# Gadolinium-doped crystals, calculated change in volume per atom and maximum atomic spin moment

Listed: 8 gadolinium-doped crystals, with their change in volume per atom and maximum atomic spin moment from r2SCAN calculations in the unnamed plane-wave code.

```
crystal,crystal structure,defect,change in volume (%),max. spin moment of an atom (μB)
Y2O3,C2/m,"Gd-doped, cell of 45 atoms",0.311,6.909
LaCO,C2/m,"Gd-doped, cell of 24 atoms",-1.860,6.928
Rh,fcc,"Gd-doped, cell of 27 atoms",2.728,6.999
BaLaAlS4,P2_1/m,"Gd-doped, cell of 28 atoms",-0.804,7.011
Ru,hcp,"Gd-doped, cell of 36 atoms",2.194,7.023
W,bcc,"Gd-doped, cell of 32 atoms",1.256,7.066
Nb,bcc,"Gd-doped, cell of 32 atoms",1.419,7.299
LaZn,CsCl type,"Gd-doped, cell of 32 atoms",-0.746,7.371
```

Change in volume per atom: maximum 2.728 % (Gd-doped Rh), minimum −1.860 % (Gd-doped LaCO). In this table, maximum atomic spin moment and change in volume per atom show no clear relation.